This data set holds 15 point defects in crystals that contain oxygen with their maximum atomic spin moment and gap between filled and empty levels, all calculated with HSE03 using VASP. Before these calculations, all structures were relaxed with PBE.

```
crystal	crystal structure	defect	max. spin moment of an atom (μB)	gap between filled and empty levels (eV)
Ba2TaBiO6	R-3	Ta vacancy, cell of 39 atoms	0.09	0.0
WMoO6	P4mm	Ta-doped, cell of 32 atoms	0.10	0.0
Mg3ZnO4	P4/mmm	P-doped, +1.6% biaxial strain in the (001) plane, cell of 32 atoms	0.24	0.2
Si2GeO6	C2	25% Al	0.24	0.0
TiO2	Pbcn	12.5% Nb	0.26	0.0
ScTaO4	Cmmm	Sc-on-Ta antisite, cell of 24 atoms	0.35	0.1
Ta2O5	Cmmm	20% P	0.37	0.4
Mg5ZnO6	C2/m	N-doped, cell of 24 atoms	0.50	0.0
BaTiO3	R3m	16.7% N	0.57	0.4
SiO2	C2	N-doped, cell of 24 atoms	0.58	2.4
KSrCO3F	Amm2	Bi-doped, +2% biaxial strain in the (11-20) plane, cell of 28 atoms	0.59	1.6
AlInO3	P6_3/mmc	Al vacancy, cell of 29 atoms	0.63	0.5
Ti2VGeO8	Cmm2	Ge-on-Ti antisite (site 1 of 2), cell of 24 atoms	0.99	2.5
Ti3MnO8	P6_3mc	Mn-on-Ti antisite, cell of 24 atoms	3.10	2.8
MgZnO2	R3m	Mn-doped, cell of 28 atoms	4.48	2.1
```

A larger maximum atomic spin moment tended to go with a larger gap between filled and empty levels in this table. An example that did not follow was N-doped Mg5ZnO6 against P-doped Mg3ZnO4. The maximum atomic spin moment was 0.50 μB for N-doped Mg5ZnO6 and 0.24 μB for P-doped Mg3ZnO4, yet the gap between filled and empty levels of N-doped Mg5ZnO6 (0.0 eV) was smaller than that of P-doped Mg3ZnO4 (0.2 eV). The maximum atomic spin moment was largest for Mn-doped MgZnO2 and smallest for the Ta vacancy in Ba2TaBiO6, with values of 4.48 μB and 0.09 μB.